**Maximum gap near the Fermi level and maximum atomic spin moment of point defects in crystals that contain silver**

Calculations with LAK in VASP 6.6.1 gave the maximum gap near the Fermi level and maximum atomic spin moment of 6 point defects in crystals that contain silver. The table below shows the results. The crystal structures had been relaxed with r2SCAN before these calculations.

```
crystal,crystal structure,defect,max. gap near the Fermi level (eV),max. spin moment of an atom (μB)
AlAgSiO4,I-4,"Sn-doped, cell of 35 atoms",1.66,0.21
K3Ag3As2,R-3m,"Ge-doped, cell of 32 atoms",0.94,0.23
AgReO4,I4_1/a,"Ag vacancy, cell of 23 atoms",2.63,0.24
Ag3SeNO3,R3c,"Sn-doped, cell of 32 atoms",0.71,0.25
Cs2AgBiBr6,Fm-3m,"Te-doped, cell of 30 atoms",0.90,0.46
VAg3Se3S,R3m,"Cl-doped, cell of 32 atoms",0.70,1.31
```

- The maximum atomic spin moment ranges from 0.21 μB for Sn-doped AlAgSiO4 to 1.31 μB for Cl-doped VAg3Se3S.
- Most crystals with a larger maximum atomic spin moment show a smaller maximum gap near the Fermi level.
- The tendency does not hold for the Ag vacancy in AgReO4 and Sn-doped AlAgSiO4. The maximum atomic spin moment of the Ag vacancy in AgReO4 is larger: 0.24 μB against 0.21 μB. But its maximum gap near the Fermi level is larger: 2.63 eV against 1.66 eV.
- The mean maximum atomic spin moment is 0.23 μB for the 3 crystals that contain oxygen. It is 0.67 μB for the rest.